# Crystals of the CsCl type: volume per atom and density

Calculations with r2SCAN in VASP give the volume per atom and density of the 12 crystals of the CsCl type shown in the table. The mean atomic mass column is derived from the formula of each crystal, not calculated.

| crystal | volume per atom (Å³) | mean atomic mass (u) | density (g/cm³) |
|---|---|---|---|
| CaAg | 25.075 | 73.97 | 4.899 |
| NaS | 19.028 | 27.52 | 2.402 |
| MgTa | 18.326 | 102.63 | 9.299 |
| LuRu | 18.310 | 138.02 | 12.517 |
| TaAg | 17.623 | 144.41 | 13.607 |
| NbV | 15.855 | 71.92 | 7.533 |
| PtMo | 15.781 | 145.52 | 15.312 |
| MgPd | 15.697 | 65.36 | 6.915 |
| CoSn | 15.424 | 88.82 | 9.563 |
| GaRh | 13.566 | 86.32 | 10.565 |
| AlRh | 13.232 | 64.95 | 8.150 |
| VCu | 12.666 | 57.24 | 7.505 |

- The density is highest for PtMo and lowest for NaS, at 15.312 g/cm³ and 2.402 g/cm³ respectively.
- A higher mean atomic mass mostly goes with a higher density in this table.
- The trend does not hold for every pair. CaAg has the higher mean atomic mass (73.97 u against 64.95 u), yet its density is lower than that of AlRh (4.899 g/cm³ against 8.150 g/cm³).
- Density equals the mean atomic mass divided by the volume per atom. For CaAg the volume per atom is 25.075 Å³, for AlRh it is 13.232 Å³. The larger volume of CaAg more than offsets its heavier atoms, which makes CaAg the less dense crystal.